### Results for crystals of space group P4/mmm: density of states near the Fermi level, mean nearest-neighbour distance and formation energy

LDA calculations in VASP 6.6.1 give the density of states near the Fermi level, mean nearest-neighbour distance and formation energy shown below for 14 crystals of space group P4/mmm. Only the mean atomic mass is not a calculated quantity, as it is set by the formula.

| crystal | DOS within 0.2 eV of the Fermi level (states/eV per atom) | mean nearest-neighbour distance (Å) | formation energy (eV/atom) | mean atomic mass (u) |
|---|---|---|---|---|
| KBaTi2O6 | 0.5 | 2.11 | -3.09 | 36.82 |
| TiAl | 0.9 | 2.77 | -0.43 | 37.42 |
| Sr2TiRuO6 | 0.3 | 2.08 | -2.94 | 42.02 |
| ZnAl | 0.4 | 2.59 | 0.09 | 46.18 |
| Sr2RuSnO6 | 0.4 | 2.12 | -2.36 | 49.10 |
| CdCuO2 | 0.2 | 2.03 | -0.96 | 51.99 |
| Al4Ni2AgRu | 0.5 | 2.53 | -0.51 | 54.28 |
| Mn2FeNi | 1.4 | 2.39 | -0.03 | 56.10 |
| CoCu3 | 0.8 | 2.44 | 0.10 | 62.39 |
| Nb3Co2Cu | 1.0 | 2.64 | -0.03 | 76.69 |
| Nb5Co4W | 1.1 | 2.63 | -0.06 | 88.41 |
| AgMo | 0.6 | 2.62 | 0.44 | 101.91 |
| Co2AuSn | 0.9 | 2.64 | 0.06 | 108.39 |
| PtRu7 | 1.8 | 2.63 | 0.52 | 112.82 |

Broadly, a crystal with a larger mean nearest-neighbour distance also has a higher density of states near the Fermi level. This does not hold for AgMo and Mn2FeNi. Although AgMo has the larger mean nearest-neighbour distance (2.62 Å against 2.39 Å), its density of states near the Fermi level of 0.6 states/eV per atom is lower than the 1.4 states/eV per atom of Mn2FeNi. TiAl shows the largest mean nearest-neighbour distance here (2.77 Å), while CdCuO2 shows the smallest (2.03 Å).